## The density of states near the Fermi level and mean nearest-neighbour distance of crystals that contain molybdenum

Using PBE in SIESTA 5.4.2, we obtain the density of states near the Fermi level and mean nearest-neighbour distance of 15 crystals that contain molybdenum. The table below lists the results. The mean atomic mass is given by the formula and is not a calculated result.

```
crystal,mean atomic mass (u),DOS within 0.2 eV of the Fermi level (states/eV per atom),mean nearest-neighbour distance (Å)
WMoSi4 (P4/mmm),65.36,0.09,2.62
ReMoO6 (P4mm),47.27,0.17,1.85
Mo2GeSn (P3m1),95.81,0.41,2.65
Hf2NbMoN4 (P-6m2),75.23,0.45,2.22
ZrTiMoN3 (I4mm),46.18,0.49,2.13
CrMoN2 (P6_3/mmc),43.99,0.64,2.07
Al5RhMo2 (P4/mmm),53.72,0.77,2.72
Ti2Mo2CN (I-4m2),52.28,0.83,2.04
AlNiWMo (F-43m),91.37,0.85,2.66
Ta2Mo (I4/mmm),152.62,0.95,2.78
Re3Mo (P-6m2),163.65,1.04,2.75
TiMo2 (Fmmm),79.92,1.04,2.71
PtRhMo2 (P3m1),122.47,1.14,2.74
NbNiWMo (F-43m),107.85,1.23,2.71
TiNiWMo (F-43m),96.59,1.28,2.68
```

The mean nearest-neighbour distance ranges from 1.85 Å for ReMoO6 to 2.78 Å for Ta2Mo. Where the mean atomic mass is higher, the mean nearest-neighbour distance is mostly larger too. An exception is Mo2GeSn: its mean atomic mass of 95.81 u is higher than that of Al5RhMo2 (53.72 u), while its mean nearest-neighbour distance of 2.65 Å is smaller than that of Al5RhMo2 (2.72 Å).